# Point defects in crystals that contain sulfur: maximum shift of a host atom and outward shift of the neighbours

Each of the 17 point defects in crystals that contain sulfur in the table was calculated with rVV10 using the unnamed code, and the columns give their maximum shift of a host atom and outward shift of the neighbours.

```
crystal      crystal structure                                                                               defect  max. shift of a host atom (Å)  mean outward shift of neighbours (Å)
Mo2TeS3                   P3m1                                            S vacancy (site 1 of 3), cell of 23 atoms                           0.04                                 -0.03
TiMoSe2S2                 P3m1                                    S-on-Se antisite (next to 3 Ti), cell of 24 atoms                           0.05                                 -0.05
MoSeS                     Pnma                                                          S vacancy, cell of 23 atoms                           0.05                                 -0.03
WMoSe2S2                  P3m1  S vacancy (next to 3 W), −1.5% biaxial strain in the (0001) plane, cell of 23 atoms                           0.07                                 -0.06
Ge4SnTe4S                   Cm                                    Sn-on-Ge antisite (site 4 of 4), cell of 30 atoms                           0.11                                  0.11
Pt3SnSe4S4                P2/m                          Pt-on-Se antisite (next to 1 Pt and 2 Sn), cell of 24 atoms                           0.19                                 -0.12
SnPS3                       Pc                                      P-on-S antisite (site 1 of 6), cell of 40 atoms                           0.21                                  0.01
Hf3TaSe6S2                P2/m                                  Hf vacancy (next to 4 S and 2 Se), cell of 35 atoms                           0.23                                  0.09
GeSb2S4                    R3m                                    Ge-on-Sb antisite (site 1 of 2), cell of 28 atoms                           0.25                                 -0.01
CrPS4                     C2/m                                                         Cr vacancy, cell of 35 atoms                           0.26                                  0.10
TaPt3Se4S4                P3m1                                           Pt vacancy (site 1 of 3), cell of 35 atoms                           0.27                                  0.09
Zr2Hf3SeS9                  Cm                                            S vacancy (site 7 of 9), cell of 29 atoms                           0.34                                  0.33
CdSn5S6                     Pm                                     S-on-Sn antisite (site 3 of 5), cell of 24 atoms                           0.40                                  0.17
Zr4Te3Se3S2               P3m1                                           Zr vacancy (site 1 of 4), cell of 47 atoms                           0.41                                  0.00
PbSnS2                    Amm2                                            S vacancy (5-fold site), cell of 23 atoms                           0.44                                 -0.11
Zr3WSe6S2                 P3m1                                           Se vacancy (site 3 of 6), cell of 35 atoms                           0.56                                  0.25
In2SiS3                    P-1                                     S-on-In antisite (1-fold site), cell of 36 atoms                           1.49                                 -1.07
```

If the crystals are sorted by maximum shift of a host atom, their outward shift of the neighbours shows no clear pattern. Of the crystals listed, the S-on-In antisite in In2SiS3 has the largest maximum shift of a host atom, 1.49 Å, and the S vacancy in Mo2TeS3 the smallest, 0.04 Å.